## Elastic constant C44, elastic constant C13, elastic constant C33 and entropy at 298 K of crystals of two elements, as calculated

Let's start with the table. It holds the elastic constant C44, elastic constant C13, elastic constant C33 and entropy at 298 K of 12 crystals of two elements, all computed with PBEsol in VASP.

```
crystal           C44 (GPa)  C13 (GPa)  C33 (GPa)  entropy at 298 K (J/(K·mol of atoms))
AuF (I4_1/amd)        11.28      23.95      43.08                                  40.66
LaI3 (P6_3/m)         22.88      24.28      42.73                                  49.27
Ti2Fe (I4/mcm)        23.11      98.41     270.18                                  30.51
Li3Ga2 (R-3m)         31.39       7.05      94.01                                  26.97
Bi4Te3 (R-3m)         35.06      30.17      52.46                                  52.05
AgAu (P4/mmm)         47.90     130.69     175.15                                  44.01
InNi (P6/mmm)         48.91      62.43     225.24                                  35.73
MgO (wurtzite)        61.56      99.88     105.05                                  15.12
CdPt (P4/mmm)         76.14     149.48     219.08                                  41.74
NiRh3 (P-6m2)         77.84     188.58     449.76                                  32.08
TiAs (NiAs type)     126.67     116.02     209.84                                  28.95
Ti2N (rutile)        148.07     113.98     456.86                                  17.18
```

In general, a higher elastic constant C44 comes with a higher elastic constant C33 in this table, with some exceptions. Not every pair fits. For MgO the elastic constant C44 is 61.56 GPa and for Ti2Fe it is 23.11 GPa, so MgO is ahead there. Its elastic constant C33, however, is lower: 105.05 GPa for MgO, 270.18 GPa for Ti2Fe.